### Crystals that contain tin: formation energy and volume per atom

We calculated the formation energy and volume per atom of 8 crystals that contain tin with PBEsol, using VASP. The table shows the results.

```
crystal,formation energy (eV/atom),volume per atom (Å³)
GeSn4C (Cm),0.40,25.365
Si6Ge5Sn5 (Cm),0.13,24.960
Ga2CuSn (Pmm2),0.04,17.944
Hg2SnS3 (P-3m1),-0.23,21.236
Ti3Sn (Cmcm),-0.36,17.301
Ni2Pd4GeSn2 (Pm),-0.41,15.288
BaSn2PbS6 (P4/mmm),-0.57,24.692
GeSn3F8 (C2),-2.21,16.913
```

The formation energy and the volume per atom tend to rise together: a higher formation energy usually goes with a larger volume per atom. An exception is Ga2CuSn, whose formation energy of 0.04 eV/atom is higher than that of BaSn2PbS6 (-0.57 eV/atom), while its volume per atom, 17.944 Å³, is smaller than that of BaSn2PbS6, 24.692 Å³. The largest volume per atom belongs to GeSn4C, at 25.365 Å³, while Ni2Pd4GeSn2 has the smallest, at 15.288 Å³.